Calculated minimum direct gap, elastic constant C44 and effective hole mass across crystals that contain lithium

Here we compare 6 crystals that contain lithium by their minimum direct gap, elastic constant C44 and effective hole mass. Every value comes from an LDA calculation in GPAW 26.7.0.

\begin{tabular}{lrrrr}
\hline
crystal & structure & minimum direct gap (eV) & C44 (GPa) & hole mass (mₑ) \\
\hline
Li6MgCl8 & Fm-3m & 6.053 & 24 & 1.092 \\
LiYS2 & R-3m & 2.714 & 27 & 0.827 \\
LiGaSe2 & I-42d & 2.129 & 27 & 0.414 \\
Li2ZnSnS4 & I-42m & 1.714 & 22 & 0.533 \\
CaLiBi & half-Heusler & 1.696 & 13 & 1.161 \\
BaLiAs & P6\_3/mmc & 0.732 & 34 & 0.170 \\
\hline
\end{tabular}

Sort the crystals by effective hole mass, and their elastic constants C44 mostly run the other way. With an effective hole mass of 1.092 mₑ, Li6MgCl8 outranks Li2ZnSnS4 at 0.533 mₑ. Its elastic constant C44, however, comes out higher: 24 GPa for Li6MgCl8 against 22 GPa for Li2ZnSnS4. No crystal here has an elastic constant C44 above that of BaLiAs, 34 GPa, and none falls below that of CaLiBi, 13 GPa.